The table below lists 17 crystals of space group R-3m with their mean nearest-neighbour distance and minimum direct gap, all calculated with r2SCAN in VASP.

```
crystal     mean nearest-neighbour distance (Å)  minimum direct gap (eV)
MgSe2                                      2.49                     0.37
GaAs                                       2.46                     0.85
AgSbS2                                     2.77                     1.10
Li4NF                                      1.99                     1.30
AlIn3N4                                    2.24                     1.33
AgBiS2                                     2.80                     1.53
Sc4GaN5                                    2.22                     1.74
MgBeSe2                                    2.56                     1.93
Sc2GaIn2N5                                 2.25                     2.18
Mg4SnSe3S2                                 2.71                     2.24
CaLaPO                                     2.49                     2.60
Mg2GaIn3O8                                 2.04                     2.65
Sr2SeS                                     3.07                     3.23
LiYS2                                      2.73                     3.41
Rb2PbSeSO6                                 1.96                     3.72
ZrHf3O8                                    2.18                     4.20
KScO2                                      2.29                     4.65
```

- In this table, the minimum direct gap and the mean nearest-neighbour distance show no clear relation to each other.
- For the minimum direct gap, the two extremes are KScO2, at 4.65 eV, and MgSe2, at 0.37 eV.
- For the 5 crystals that contain oxygen, the mean minimum direct gap comes to 3.56 eV. The remaining crystals average 1.77 eV.

Whether every one of these crystals can be made is not something these calculations can answer. Some exist only as calculated structures.